Density, maximum atomic spin moment and bulk modulus of crystals that contain europium

Listed below are 6 crystals that contain europium together with their density, maximum atomic spin moment and bulk modulus, as obtained from calculations with PBEsol in the unnamed code. The column for mean atomic mass requires no calculation, since it is determined by the chemical formula.

| crystal | structure | density (g/cm³) | mean atomic mass (u) | max. spin moment of an atom (μB) | bulk modulus (GPa) |
|---|---|---|---|---|---|
| EuBi3 | P4/mmm | 10.85 | 195 | 6.799 | 52.8 |
| EuGaO3 | C2/m | 6.52 | 54 | 5.962 | 134.9 |
| EuAl2GaAs | P3m1 | 5.40 | 70 | 6.666 | 58.9 |
| EuIn2Bi2 | P-3m1 | 8.37 | 160 | 6.889 | 37.8 |
| SrEu | Cmmm | 4.43 | 120 | 7.114 | 13.9 |
| SrEuMg4Sb4 | P2/m | 4.72 | 82 | 6.844 | 41.6 |

The crystals SrEu and EuGaO3 mark the two ends of the range in maximum atomic spin moment, with 7.114 μB and 5.962 μB, respectively. Sorting the crystals by maximum atomic spin moment gives exactly the reverse of their order by bulk modulus, with no exceptions.